Crystals of space group P-31m and their lattice parameter c and static permittivity

This table gives lattice parameter c and static permittivity for 7 crystals of space group P-31m. The values are not measured. They were calculated with r2SCAN, using the unnamed plane-wave code. The mean atomic mass follows from the chemical formula alone, so it is not a calculated result.

```
crystal   c (Å)  static relative permittivity  mean atomic mass (u)
MgPb2Br6  6.378                          16.5                102.01
MgSn2Br6  6.371                          22.7                 82.35
SrAs2O6   5.460                           9.6                 37.05
PbSb2O6   5.409                          16.1                 60.75
SrSb2O6   5.396                           8.7                 47.46
SrBi2O6   5.366                          10.8                 66.84
CaSb2O6   5.031                           8.9                 42.18
```

Of all crystals in the table, MgSn2Br6 has the highest static permittivity and SrSb2O6 the lowest. When the crystals are compared by static permittivity, those with a higher static permittivity mostly also have a higher mean atomic mass. SrAs2O6 and SrSb2O6 do not follow this tendency. SrAs2O6 has the higher static permittivity (9.6 against 8.7), but its mean atomic mass is lower (37.05 u against 47.46 u). Consider the series SrAs2O6 9.6, SrSb2O6 8.7, SrBi2O6 10.8. One element is replaced by the next one down the same group, but the static permittivity does not change in one direction only. Averaged over the 3 crystals that contain strontium, the static permittivity is 9.7. Averaged over the rest, it is 16.1.